For 19 films with (11-20) faces we list here the electron affinity and minimum direct gap, which were obtained from calculations with PBEsol, carried out in VASP.

```
crystal             crystal structure                   film  electron affinity (eV)  minimum direct gap (eV)
AlIn2Sb2As(11-20)                P3m1                  8.9 Å                     4.0                    0.914
In4As2PN(11-20)                   R3m                  8.1 Å                     4.5                    0.678
LaZnAgAs2(11-20)                 P3m1                  4.3 Å                     3.0                    1.014
Mg4AlSb(11-20)                   R-3m                  4.7 Å                     3.3                    0.591
Cd2Hg2Te3Se(11-20)               P3m1                  4.5 Å                     3.6                    1.788
AlInSbAs(11-20)                   R3m                  3.9 Å                     4.0                    1.164
SrCuSb(11-20)                P6_3/mmc                  6.7 Å                     3.6                    0.299
YScInN3(11-20)                   P3m1                 10.0 Å                     2.7                    0.979
Al2GaSbAs2(11-20)                P3m1                  4.1 Å                     3.8                    1.696
LiNbO3(11-20)                     R3c                 10.3 Å                     3.9                    3.108
K2ZnCdBi2(11-20)                P-6m2                  9.6 Å                     3.2                    0.625
Al4GaSbAs4(11-20)                 R3m                  4.1 Å                     3.8                    1.769
GaInSbAs(11-20)                   R3m                  4.3 Å                     3.8                    1.439
Ga4Sb2AsN(11-20)                    –  8 Å, N at the surface                     4.4                    0.288
InBP2(11-20)                      R3m                  3.6 Å                     4.2                    1.199
Ga5As4P(11-20)                    R3m                  4.0 Å                     3.7                    1.758
In3Sb2P(11-20)                   P3m1                  4.5 Å                     3.7                    1.483
Si2GeC(11-20)                    P3m1                  7.0 Å                     4.4                    0.421
SbAs(11-20)                       R3m                  6.1 Å                     4.5                    0.278
```

As far as this set of crystals is concerned, the electron affinity gives no clear indication of the minimum direct gap. Among these crystals the minimum direct gap is largest for LiNbO3(11-20), at 3.108 eV, and smallest for SbAs(11-20), at 0.278 eV.